## Calculated density and effective hole mass of crystals that contain phosphorus

Calculated density and effective hole mass are given for 8 crystals that contain phosphorus. The calculations used PBEsol and were run in VASP.

| crystal | density (g/cm³) | hole mass (mₑ) |
|---|---|---|
| Al2InBP4 (Cm) | 3.29 | 0.368 |
| HfP2S6 (Fdd2) | 2.95 | 1.495 |
| Ga4InAs4P (I-4) | 5.21 | 0.078 |
| Al3In4As4P3 (R3m) | 4.48 | 0.147 |
| AgP2 (P2_1/c) | 5.15 | 0.283 |
| Al5InP6 (C222) | 2.84 | 0.358 |
| Al5InAs5P (Cm) | 3.90 | 0.227 |
| Ga4InSb2P3 (Cm) | 5.01 | 0.080 |

- In general, the effective hole mass is smaller where the density is higher. The relation is a tendency, not a rule.
- AgP2 and Al3In4As4P3 do not follow this tendency. AgP2 has the higher density (5.15 g/cm³ against 4.48 g/cm³), but its effective hole mass (0.283 mₑ) is larger than that of Al3In4As4P3 (0.147 mₑ).
- The effective hole mass ranges from 0.078 mₑ for Ga4InAs4P to 1.495 mₑ for HfP2S6.